The table below gives calculated band gaps for 8 crystals of space group I4/mcm, obtained with LDA as implemented in GPAW. The calculations use structures previously relaxed with a different method, PBEsol. Mean atomic masses are included for reference and are derived from the formulae, not from the calculations.

```json
[
  {"crystal": "Ta2B", "mean atomic mass (u)": 124, "band gap (eV)": 0.0},
  {"crystal": "GaInTe2", "mean atomic mass (u)": 110, "band gap (eV)": 0.0},
  {"crystal": "Mo5SiB2", "mean atomic mass (u)": 66, "band gap (eV)": 0.0},
  {"crystal": "Co2B", "mean atomic mass (u)": 43, "band gap (eV)": 0.0},
  {"crystal": "BaBe2N2", "mean atomic mass (u)": 37, "band gap (eV)": 1.2},
  {"crystal": "MgZrO3", "mean atomic mass (u)": 33, "band gap (eV)": 2.0},
  {"crystal": "SrBe2N2", "mean atomic mass (u)": 27, "band gap (eV)": 1.9},
  {"crystal": "CaBe2N2", "mean atomic mass (u)": 17, "band gap (eV)": 2.4}
]
```

Moving down the group in the series CaBe2N2 2.4 eV, SrBe2N2 1.9 eV, BaBe2N2 1.2 eV, the band gap goes down with each step. On the whole, band gap and mean atomic mass move in opposite directions: where the band gap is larger, the mean atomic mass tends to be lower. The trend does not hold for MgZrO3 and SrBe2N2. Although MgZrO3 has the larger band gap of the two (2.0 eV versus 1.9 eV), its mean atomic mass of 33 u is higher than that of SrBe2N2 (27 u). Splitting the table, the 3 crystals that contain boron average 0.0 eV in band gap, and the remainder 1.5 eV.